**Calculated formation energy and maximum atomic spin moment of crystals of space group Im-3m**

Calculations with PBE, run in VASP 6.6.1, supply the formation energy and maximum atomic spin moment of the 17 crystals of space group Im-3m in the table. The calculations play no part in the mean atomic mass, which the formula already gives.

```
crystal,formation energy (eV/atom),mean atomic mass (u),max. spin moment of an atom (μB)
Al4Co3Ni,-0.608,42.9,0.32
Mg4Ni6RhP6,-0.604,43.4,0.00
Sc4Ga6Ni7,-0.587,59.4,0.00
Lu4Co7Ge6,-0.586,91.1,0.00
Y3Al2Ni6,-0.562,61.2,0.00
Y6Ni12Au4Pt,-0.488,96.6,0.00
Ti4FeCo3,-0.408,53.0,0.91
Ti4Co3Ni,-0.383,53.4,0.83
Y3Al2Fe6,-0.184,59.6,1.96
La6Zn4Co12Pd,-0.078,83.0,1.02
Fe7Co,-0.022,56.2,2.44
Fe7Ni,0.011,56.2,2.53
SrMn4Ga12,0.022,67.3,1.08
La4Co12Ge,0.033,78.6,1.22
Fe5Ni3,0.054,56.9,2.74
Zn4Fe3Cu,0.128,61.6,2.40
NiRh7,0.321,97.4,0.47
```

The table shows a tendency for the formation energy to increase along with the maximum atomic spin moment. Y3Al2Fe6 and NiRh7 run against this trend: Y3Al2Fe6 has the larger maximum atomic spin moment (1.96 μB against 0.47 μB), yet its formation energy is lower, -0.184 eV/atom against 0.321 eV/atom. The comparison of Al4Co3Ni with Lu4Co7Ge6 gives a further counterexample. Here Al4Co3Ni has the larger maximum atomic spin moment (0.32 μB against 0.00 μB), and its formation energy nonetheless is lower (-0.608 eV/atom against -0.586 eV/atom). Al4Co3Ni has the lowest formation energy of the set and NiRh7 the highest, with -0.608 eV/atom and 0.321 eV/atom.